Listed here are 10 crystals of space group Imm2 with their band gap and volume per atom. The values come from calculations with RPBE, run in GPAW. Being fixed by the formula, the mean atomic mass is listed for reference and was not calculated.

```
crystal	band gap (eV)	volume per atom (Å³)	mean atomic mass (u)
NbNiPt	0.0	14.9	115.6
AlGa2As2P	1.0	23.5	57.9
LuAlGaN3	1.3	11.0	52.3
LuYGaN3	1.1	13.1	62.6
Si2GeSn3	0.0	29.3	80.8
Ga3AsP2	0.9	22.7	57.7
Ga2InN3	0.5	13.6	49.4
NiPtMo	0.0	14.2	116.6
VNiPt	0.0	13.4	101.6
GeSn3Pb2	0.0	37.9	140.5
```

A higher mean atomic mass goes, on the whole, with a smaller band gap. LuYGaN3 runs against this tendency: its mean atomic mass of 62.6 u is higher than that of Ga2InN3 (49.4 u), yet its band gap, 1.1 eV, is larger than the 0.5 eV of Ga2InN3. Among the 5 crystals that contain gallium, the band gap averages 1.0 eV. The remaining crystals average 0.0 eV.

Whether each of these crystals can actually be made is not shown by such calculations. Some of them exist only on paper.